**Calculated maximum atomic spin moment and maximum gap near the Fermi level of point defects in crystals that contain oxygen**

For 11 point defects in crystals that contain oxygen, the maximum atomic spin moment and maximum gap near the Fermi level were calculated with PBEsol using VASP 6.6.1, and the results are given in the table.

| crystal | crystal structure | defect | max. spin moment of an atom (μB) | max. gap near the Fermi level (eV) |
|---|---|---|---|---|
| Zr2WMoO10 | Cm | 10% N | 0.40 | 0.396 |
| TiNiO3 | R-3 | Ni vacancy, cell of 39 atoms | 1.35 | 0.507 |
| BaTiO3 | R3m | 16.7% N | 0.53 | 0.734 |
| Li2ZrWO6 | R3 | Li-on-W antisite, cell of 40 atoms | 0.61 | 2.502 |
| SiGeO4 | Cmmm | Ta-doped, cell of 24 atoms | 0.64 | 2.572 |
| YNbO4 | P2/c | Y interstitial, cell of 25 atoms | 0.32 | 2.623 |
| ZrHfGe2O8 | I-4m2 | Ge vacancy (site 2 of 2), cell of 35 atoms | 0.69 | 2.985 |
| Mg2SiGeO6 | R3 | Mg vacancy (site 2 of 2), cell of 39 atoms | 0.24 | 4.458 |
| Mg2SiO4 | spinel | Mg vacancy, cell of 27 atoms | 0.24 | 4.585 |
| ScAl3O6 | R3 | Al vacancy (site 2 of 3), cell of 39 atoms | 0.33 | 4.767 |
| SiO2 | P6_322 | B-doped, cell of 36 atoms | 0.20 | 5.276 |

Values of the maximum atomic spin moment range from 0.20 μB for B-doped SiO2 to 1.35 μB for the Ni vacancy in TiNiO3. Crystals with a larger maximum gap near the Fermi level tend to have a smaller maximum atomic spin moment. One deviation is seen for the Ge vacancy in ZrHfGe2O8 compared with Zr2WMoO10 with 10% N: the maximum gap near the Fermi level is larger for the Ge vacancy in ZrHfGe2O8 (2.985 eV) than for Zr2WMoO10 with 10% N (0.396 eV), whereas the maximum atomic spin moment of the Ge vacancy in ZrHfGe2O8 (0.69 μB) is larger than that of Zr2WMoO10 with 10% N (0.40 μB).